Using the unnamed code with PBEsol, the minimum direct gap, electron affinity, ionisation energy and mean nearest-neighbour distance were calculated for 9 films with (001) faces, and the table below gives the values.

| crystal | crystal structure | film | minimum direct gap (eV) | electron affinity (eV) | ionisation energy (eV) | mean nearest-neighbour distance (Å) |
|---|---|---|---|---|---|---|
| NbGaO4(001) | P2/c | 7.4 Å | 2.6 | 4.2 | 6.77 | 1.89 |
| ZnGeO3(001) | Pnma | 5.0 Å | 1.7 | 5.1 | 6.70 | 1.86 |
| CaC2(001) | I4/mmm | 15.8 Å | 1.3 | 4.8 | 6.08 | 1.68 |
| KF(001) | rock salt | 10.6 Å | 5.3 | 0.7 | 6.06 | 2.62 |
| TaInSe2S2(001) | P2_1/c | 6.3 Å | 1.0 | 4.9 | 5.70 | 2.41 |
| HfTiO4(001) | P-42_1m | 18.5 Å | 2.4 | 2.7 | 5.11 | 1.91 |
| GaBiO3(001) | Pcca | 19.8 Å | 1.9 | 3.0 | 4.89 | 1.91 |
| AlN(001) | rock salt | 10.1 Å | 3.4 | 1.4 | 4.85 | 2.01 |
| PbTe(001) | rock salt | 9.7 Å | 0.8 | 3.8 | 4.55 | 3.13 |

In most cases, a crystal with a higher ionisation energy has a smaller mean nearest-neighbour distance. An exception to the tendency is found in KF(001) and GaBiO3(001), where the ionisation energy is higher for KF(001) (6.06 eV versus 4.89 eV) while the mean nearest-neighbour distance of KF(001) is larger (2.62 Å versus 1.91 Å). With 3.13 Å, PbTe(001) shows the largest mean nearest-neighbour distance of the set, whereas CaC2(001), at 1.68 Å, shows the smallest mean nearest-neighbour distance. For CaC2(001), the ionisation energy is 6.08 eV and the mean nearest-neighbour distance is 1.68 Å. For KF(001), the ionisation energy is nearly the same at 6.06 eV, while the mean nearest-neighbour distance is clearly different at 2.62 Å.